Calculated surface energy, work function, maximum atomic spin moment and density of states near the Fermi level for films with (100) faces

We ran PBEsol calculations in VASP 6.6.1 on 10 films with (100) faces, and what you see in the table are the resulting surface energy, work function, maximum atomic spin moment and density of states near the Fermi level.

```
crystal,crystal structure,film,surface energy (J/m²),work function (eV),max. spin moment of an atom (μB),DOS within 0.2 eV of the Fermi level (states/eV per atom)
Fe3NiP2(100),Pmn2_1,7.0 Å,2.4,4.798,2.3,0.85
YMnSi(100),P4/nmm,7.7 Å,1.8,3.469,2.3,0.95
Ni5Pd(100),C2/m,11.3 Å,2.4,4.683,0.8,1.77
Co3Cu(100),I4/mmm,3.5 Å,2.4,4.793,1.8,1.15
LaFeSi(100),P4/nmm,6.1 Å,1.5,2.708,1.3,1.03
CoIr2(100),Immm,6.7 Å,3.1,4.737,1.6,1.36
NaMnP(100),P4/nmm,7.4 Å,1.2,3.302,2.7,0.65
Fe2Ni(100),C2/m,6.1 Å,2.4,4.994,2.8,0.90
LiMnAs(100),P4/nmm,9.6 Å,0.9,3.384,2.9,0.50
Fe2Co5(100),C2/m,4.1 Å,2.7,4.568,2.8,0.96
```

If you sort by density of states near the Fermi level, the maximum atomic spin moment mostly goes down, so a higher density of states near the Fermi level tends to come with a smaller maximum atomic spin moment. If you compare Fe2Co5(100) with Fe3NiP2(100), it goes against the trend. Fe2Co5(100) has the higher density of states near the Fermi level (0.96 states/eV per atom against 0.85 states/eV per atom), and still its maximum atomic spin moment (2.8 μB) is larger than that of Fe3NiP2(100) (2.3 μB). Take the 3 crystals that contain manganese. Their mean maximum atomic spin moment is 2.6 μB. For the remaining crystals it's 1.9 μB. For maximum atomic spin moment, the two ends are LiMnAs(100) at 2.9 μB and Ni5Pd(100) at 0.8 μB.